**Comparison of mean nearest-neighbour distance and surface energy across films with (100) faces**

For 10 films with (100) faces, we calculated the mean nearest-neighbour distance and surface energy with MACE-MPA-0 in MACE, and the results are collected below.

| crystal | crystal structure | film | mean nearest-neighbour distance (Å) | surface energy (J/m²) |
|---|---|---|---|---|
| Al2O3(100) | C2/m | 22.9 Å | 1.802 | 0.635 |
| BaAl4(100) | I4/mmm | 9.0 Å | 2.842 | 0.728 |
| Ag5Au4(100) | I4/mmm | 8.6 Å | 2.864 | 0.881 |
| Co2NiSi6(100) | Immm | 7.5 Å | 2.304 | 1.480 |
| Cu2Pt(100) | I4/mmm | 5.5 Å | 2.511 | 1.543 |
| Ni2Cu5(100) | C2/m | 11.9 Å | 2.484 | 1.825 |
| FeNi3(100) | Pmmn | 4.0 Å | 2.432 | 1.833 |
| TiTaRu2(100) | Pmma | 8.9 Å | 2.639 | 2.004 |
| W2MoSi6(100) | C2/m | 11.7 Å | 2.570 | 2.245 |
| Zr3Hf2N5(100) | C2/m | 18.5 Å | 2.205 | 2.504 |

There is no clear trend linking the mean nearest-neighbour distance to the surface energy in this set. In this set, Al2O3(100) has the lowest surface energy, at 0.635 J/m², and Zr3Hf2N5(100) the highest surface energy, at 2.504 J/m².